Crystals of space group P3m1 that contain nitrogen: density and lattice parameter a

For 16 crystals of space group P3m1 that contain nitrogen, we calculated the density and lattice parameter a with rVV10 in the unnamed plane-wave code, and the results are collected in the table below. The mean atomic mass is not a calculated quantity but follows directly from the chemical formula.

| crystal | mean atomic mass (u) | density (g/cm³) | a (Å) |
|---|---|---|---|
| Ga2IN | 70.1 | 5.162 | 3.320 |
| GaInSbN | 80.1 | 6.291 | 3.311 |
| Ga3In3Sb2N4 | 71.1 | 6.293 | 3.309 |
| Al4In2Sb3N3 | 62.1 | 5.223 | 3.298 |
| Al5InAsN5 | 32.9 | 4.117 | 3.276 |
| Ga3Sb2As3N4 | 61.1 | 5.572 | 3.215 |
| Al5InSbN5 | 36.8 | 4.257 | 3.200 |
| Al4B2Sb3N3 | 44.7 | 4.423 | 3.059 |
| Ga3B5P2N6 | 25.6 | 3.067 | 3.027 |
| Al5BAsN5 | 24.2 | 3.347 | 3.014 |
| AlB5P2N4 | 16.6 | 2.204 | 2.886 |
| InB5SbN5 | 30.1 | 5.294 | 2.793 |
| AlB5As2N4 | 23.9 | 3.513 | 2.726 |
| InB5PN5 | 22.5 | 3.444 | 2.630 |
| GaB5PN5 | 18.7 | 3.016 | 2.595 |
| AlB5PN5 | 15.2 | 2.462 | 2.591 |

At 3.320 Å, the lattice parameter a of Ga2IN is the largest in the table. That of AlB5PN5, 2.591 Å, is the smallest. Across the table, lattice parameter a and mean atomic mass broadly rise together.

For Al5InAsN5 and Al4B2Sb3N3, the trend does not hold: the lattice parameter a is 3.276 Å for Al5InAsN5 and 3.059 Å for Al4B2Sb3N3, whereas the mean atomic mass is 32.9 u and 44.7 u, respectively, so the mean atomic mass of Al5InAsN5 is lower. A steady rise of the lattice parameter a is seen when one element is replaced by the next heavier one of its group: AlB5PN5 2.591 Å, GaB5PN5 2.595 Å, InB5PN5 2.630 Å. Averaged over the 9 crystals that contain boron, the lattice parameter a is 2.813 Å. The remaining ones average 3.276 Å. The lattice parameter a hardly distinguishes Al4In2Sb3N3 (3.298 Å) from Al5InAsN5 (3.276 Å), but the mean atomic mass does, at 62.1 u and 32.9 u.